## Calculated mean nearest-neighbour distance and density for crystals of space group P6_3/mmc

Calculations with PET-OMat-S in UPET gave the mean nearest-neighbour distance and density of 13 crystals of space group P6_3/mmc shown in the table.

| crystal | mean nearest-neighbour distance (Å) | density (g/cm³) |
|---|---|---|
| RbFeCl3 | 2.699 | 3.07 |
| Mg3In | 3.171 | 3.44 |
| Zr3C2 | 2.277 | 6.18 |
| Ti2SnC | 2.349 | 6.24 |
| Co2Si | 2.313 | 7.55 |
| InNiCu | 2.565 | 8.99 |
| Co2Ge | 2.375 | 9.11 |
| Co2Sn | 2.521 | 9.45 |
| PrAuSn | 2.964 | 9.72 |
| Ag | 2.932 | 10.04 |
| Cr3Pt | 2.497 | 11.42 |
| Fe2W | 2.444 | 13.45 |
| Ir | 2.736 | 21.94 |

Mean nearest-neighbour distance ranges from 2.277 Å for Zr3C2 to 3.171 Å for Mg3In. The values of mean nearest-neighbour distance give no clear indication of density here. The series Co2Si 2.313 Å, Co2Ge 2.375 Å, Co2Sn 2.521 Å differs in a single element, taken from successive rows of one group. Mean nearest-neighbour distance increases throughout.